### Calculated formation energy and minimum direct gap for crystals of space group C2/m

We use CP2K 2026.2 to calculate, with PBEsol, the formation energy and minimum direct gap of 17 crystals of space group C2/m. The table collects the results. Unlike the other columns, the mean atomic mass is not a calculated result but follows from the formula.

\begin{tabular}{lrrr}
\hline
crystal & mean atomic mass (u) & formation energy (eV/atom) & minimum direct gap (eV) \\
\hline
Sn2SO5 & 44 & -1.351 & 2.6 \\
TaPb2BiO6 & 90 & -1.840 & 2.2 \\
Ge6Te3Se2S & 84 & -0.206 & 0.2 \\
HfSi3O8 & 33 & -2.868 & 3.4 \\
K2BiSbTe4 & 115 & -0.567 & 1.2 \\
ScInN2 & 47 & -0.950 & 1.2 \\
ZrGe3O8 & 36 & -2.028 & 1.8 \\
ZrTiO4 & 34 & -3.253 & 3.0 \\
Li3Ag5O4 & 52 & -0.696 & 0.7 \\
Sc3Al2N5 & 26 & -1.763 & 1.4 \\
Cd2Sb2O7 & 53 & -1.046 & 1.0 \\
TaNO & 70 & -2.113 & 2.5 \\
Zr3HfO8 & 48 & -3.514 & 3.6 \\
Rb2K3Cl5 & 47 & -1.994 & 5.2 \\
Ba2BiSbO6 & 70 & -2.036 & 2.6 \\
Zr2HfTiO8 & 45 & -3.398 & 2.4 \\
LaLuS3 & 82 & -2.064 & 1.9 \\
\hline
\end{tabular}

- Of all entries, Ge6Te3Se2S shows the highest formation energy (−0.206 eV/atom), while Zr3HfO8 shows the lowest formation energy (−3.514 eV/atom).
- On the whole, the crystals with the higher formation energy have the smaller minimum direct gap.
- Rb2K3Cl5 and Zr2HfTiO8 break the tendency. The formation energy is higher for Rb2K3Cl5 (−1.994 eV/atom, against −3.398 eV/atom), while the minimum direct gap is larger for Rb2K3Cl5 (5.2 eV, against 2.4 eV).
- Likewise, Sn2SO5 has a higher formation energy than LaLuS3 (−1.351 eV/atom against −2.064 eV/atom), and still its minimum direct gap of 2.6 eV is larger than the 1.9 eV we compute for LaLuS3.
- For ZrGe3O8 and Rb2K3Cl5, the formation energy is almost equal at −2.028 eV/atom and −1.994 eV/atom, whereas the minimum direct gap comes to 1.8 eV and 5.2 eV.
- On average, the formation energy is −3.260 eV/atom for the 3 crystals that contain hafnium and −1.565 eV/atom for the others.